# Table of density of states near the Fermi level and defect formation energy for point defects in crystals that contain silicon

All entries in the table come from r2SCAN calculations in GPAW and give the density of states near the Fermi level and defect formation energy of 17 point defects in crystals that contain silicon.

| crystal | crystal structure | defect | DOS within 0.4 eV of the Fermi level (states/eV per atom) | defect formation energy (eV) |
|---|---|---|---|---|
| Si2Ge3C | P3m1 | Ge-on-C antisite, cell of 54 atoms | 0.090 | −2.207 |
| V3Si | Pm-3n | V-on-Si antisite, cell of 32 atoms | 1.103 | −0.268 |
| Ta2Si | I4/mcm | N interstitial, cell of 25 atoms | 0.509 | −0.193 |
| ZrCuSi2 | P4/nmm | Si-on-Cu antisite, cell of 32 atoms | 0.228 | 0.157 |
| Si5Ge2C3 | R3m | Ge-on-Si antisite (site 1 of 5), cell of 30 atoms | 0.157 | 0.559 |
| Si2GeSnC2 | Cm | Sn-on-Ge antisite, cell of 36 atoms | 0.078 | 1.492 |
| MoSiC2 | P-4m2 | Mo vacancy, cell of 31 atoms | 0.524 | 1.553 |
| HfTaSi2 | P4/mmm | Si vacancy (next to 4 Hf and 2 Ta), cell of 31 atoms | 0.438 | 1.726 |
| NaAlSi | P4/nmm | Al-on-Na antisite, cell of 24 atoms | 0.176 | 1.776 |
| W3Si5Ge | Fmm2 | Si vacancy (next to 3 Ge, 2 Si and 5 W), cell of 26 atoms | 0.329 | 2.127 |
| Co3NiSi8 | Pm-3m | Co vacancy, cell of 23 atoms | 0.247 | 2.721 |
| ZrTi3Si4 | Cmc2_1 | Si vacancy (site 2 of 3), cell of 31 atoms | 0.487 | 2.776 |
| Nb2Mo2Si5Ge3 | Amm2 | Si vacancy (next to 1 Ge, 3 Mo, 2 Nb and 4 Si), cell of 35 atoms | 0.384 | 2.978 |
| Si4GeC3 | Pmm2 | Cu interstitial, cell of 33 atoms | 0.084 | 3.061 |
| NbSiC2 | P6_3mc | Nb vacancy, cell of 31 atoms | 0.294 | 3.316 |
| NbSi2C3 | P3m1 | C-on-Si antisite (site 1 of 2), cell of 24 atoms | 0.253 | 3.951 |
| TaSi4C5 | P3m1 | C-on-Si antisite (site 3 of 4), cell of 40 atoms | 0.169 | 4.225 |

No clear trend connects density of states near the Fermi level with defect formation energy in this set. Averaged over the 8 crystals that contain carbon, the density of states near the Fermi level is 0.206 states/eV per atom, against 0.433 states/eV per atom for the rest. Of all entries, the V-on-Si antisite in V3Si has the highest density of states near the Fermi level, at 1.103 states/eV per atom, and the Sn-on-Ge antisite in Si2GeSnC2 the lowest density of states near the Fermi level, at 0.078 states/eV per atom.

The defects are neutral, and their energies refer to atoms exchanged with the pure elements.